## Calculated densities of states near the Fermi level in crystals with the cubic Laves structure

Here 8 crystals with the cubic Laves structure are listed with densities of states near the Fermi level. These values were calculated in FLEUR with revPBE. The crystal structures had been relaxed beforehand with PBE. The column of mean atomic mass needs no calculation. The formula fixes it.

\begin{tabular}{lrr}
\hline
crystal & DOS within 0.2 eV of the Fermi level (states/eV per atom) & mean atomic mass (u) \\
\hline
NaAg2 & 0.3 & 79.58 \\
CdAg2 & 0.3 & 109.38 \\
LiAg2 & 0.3 & 74.23 \\
ScAl2 & 0.6 & 32.97 \\
SrAg2 & 0.6 & 101.12 \\
ScIr2 & 0.7 & 143.13 \\
InPt2 & 0.8 & 168.33 \\
ZrTa2 & 2.1 & 151.04 \\
\hline
\end{tabular}

The 4 crystals that contain silver have a mean density of states near the Fermi level of 0.4 states/eV per atom. For the others the mean is 1.1 states/eV per atom. Where the mean atomic mass is higher, the density of states near the Fermi level is usually higher too. The tendency fails for CdAg2 and ScAl2. The mean atomic mass is 109.38 u for CdAg2 and 32.97 u for ScAl2. The density of states near the Fermi level is 0.3 states/eV per atom for CdAg2 and 0.6 states/eV per atom for ScAl2, so that of CdAg2 is lower.